Minimum direct gap, electron affinity and ionisation energy of films with (110) faces from calculation

The minimum direct gap, electron affinity and ionisation energy in this table belong to 9 films with (110) faces and result from calculations with HSE06 in VASP. A separate PBEsol relaxation fixed the crystal structures before this step.

```
crystal,crystal structure,film,minimum direct gap (eV),electron affinity (eV),ionisation energy (eV)
CdO(110),zinc blende,10.8 Å,1.496,5.1,6.6
GeS2(110),I-42d,7.9 Å,3.027,4.4,7.4
MgGeAs2(110),I-42d,4.2 Å,1.793,4.1,5.8
InAs(110),–,"13 Å, As at the surface",1.213,4.0,5.2
GaCuSe2(110),I-42d,7.9 Å,2.139,3.7,5.8
SiC(110),zinc blende,"10.8 Å, H-capped",2.849,3.0,5.7
Zn2TeSe(110),–,"8 Å, Te at the surface",2.610,2.9,5.5
La2YCu3O6(110),C2/m,3.6 Å,3.286,1.8,5.0
CsCl(110),rock salt,7.3 Å,5.105,1.2,6.3
```

CsCl(110) has the largest minimum direct gap in the table, 5.105 eV, and InAs(110) has the smallest, 1.213 eV. The electron affinity and the minimum direct gap mostly move in opposite directions: where the electron affinity is larger, the minimum direct gap is usually smaller. GeS2(110) and GaCuSe2(110) go against the tendency. The electron affinity of GeS2(110) is larger (4.4 eV, compared with 3.7 eV), and still its minimum direct gap is larger: 3.027 eV compared with 2.139 eV.